Calculations with PBE+D4 in CP2K 2026.2 provided the maximum zone-centre phonon frequency without LO shift, shear modulus and minimum optical phonon frequency for the 12 crystals that contain aluminium in the following table.

```
crystal      structure  max. phonon at Γ, no LO shift (cm⁻¹)  shear modulus (GPa)  min. optical phonon at Γ (cm⁻¹)
Al2AsP             R3m                                   425                44.97                             88.3
Al4TeSe2S         P3m1                                   464                19.46                             22.7
Al4BiSb3         P-4m2                                   335                29.11                             43.8
Al3AsP2          I-4m2                                   448                46.12                            105.2
Al3BSb2As2        Amm2                                   499                40.03                             43.7
AlBBiAs           P3m1                                   589                48.44                             57.4
Al3InSb2As2       Amm2                                   345                30.95                             34.1
Al3AsP2           Imm2                                   443                46.21                            109.2
Al2PN           Pmc2_1                                   668                67.69                            135.3
AlIn2Sb2P         P3m1                                   414                24.45                             31.4
Al2SbAs           P3m1                                   360                33.67                             54.2
Al3SbAsP            Cm                                   422                39.06                             75.8
```

At 67.69 GPa, the shear modulus of Al2PN is the highest in the table, while Al4TeSe2S has the lowest, 19.46 GPa. Crystals with a higher shear modulus mostly have a higher minimum optical phonon frequency as well. One case against the tendency: Al3BSb2As2, with a higher shear modulus than Al2SbAs (40.03 GPa against 33.67 GPa), has a minimum optical phonon frequency of 43.7 cm⁻¹, which is lower than the 54.2 cm⁻¹ of Al2SbAs.